## Crystals that contain selenium: minimum optical phonon frequency, volume per atom and formation energy

Calculated minimum optical phonon frequency, volume per atom and formation energy for 15 crystals that contain selenium follow. Method: PET-OMat-S+D3(BJ), program: UPET.

| crystal | min. optical phonon at Γ (cm⁻¹) | volume per atom (Å³) | formation energy (eV/atom) |
|---|---|---|---|
| WMoSe2S2 (Pm) | 121 | 18.71 | -0.7968 |
| MgZnSe2 (R-3m) | 63 | 19.33 | -0.8357 |
| Mo4Te3SeS4 (Pm) | 19 | 20.65 | -0.6867 |
| PtSnSe2S2 (Pm) | 93 | 21.11 | -0.4487 |
| MoTeSe (R3m) | 139 | 21.69 | -0.4625 |
| W4Te3Se5 (Pm) | 21 | 21.89 | -0.3595 |
| Hf2SnSe3S3 (Cm) | 41 | 23.49 | -1.1212 |
| GaSe (P-6m2) | 19 | 24.48 | -0.5573 |
| Re3Te2Se2Br (P-1) | 42 | 24.97 | -0.3101 |
| GaSbTeSe2 (R3m) | 43 | 25.21 | -0.2601 |
| Cd5TeSe2S2 (R3m) | 20 | 28.38 | -0.5414 |
| ZnPbTeSe (Pmm2) | -63 | 29.33 | -0.3049 |
| BiSb3Te4Se2 (Pm) | 36 | 30.61 | -0.1915 |
| Zn2Hg3Te4Se (Cm) | 17 | 30.98 | -0.2200 |
| HgPb3SeS3 (Pm) | -25 | 31.43 | -0.3781 |

Crystals with a larger volume per atom mostly have a lower minimum optical phonon frequency. An exception: GaSbTeSe2 has a larger volume per atom than Mo4Te3SeS4 (25.21 Å³, 20.65 Å³), while its minimum optical phonon frequency of 43 cm⁻¹ is higher than the 19 cm⁻¹ of Mo4Te3SeS4. BiSb3Te4Se2 is also an exception: it has the larger volume per atom (30.61 Å³ against 24.48 Å³ for GaSe), yet its minimum optical phonon frequency is higher, at 36 cm⁻¹ against 19 cm⁻¹. Negative entries in the phonon table stand for imaginary frequencies. Where one appears, the structure is not stable in this form. These calculations do not show whether every one of these crystals can be made. Some exist only on paper.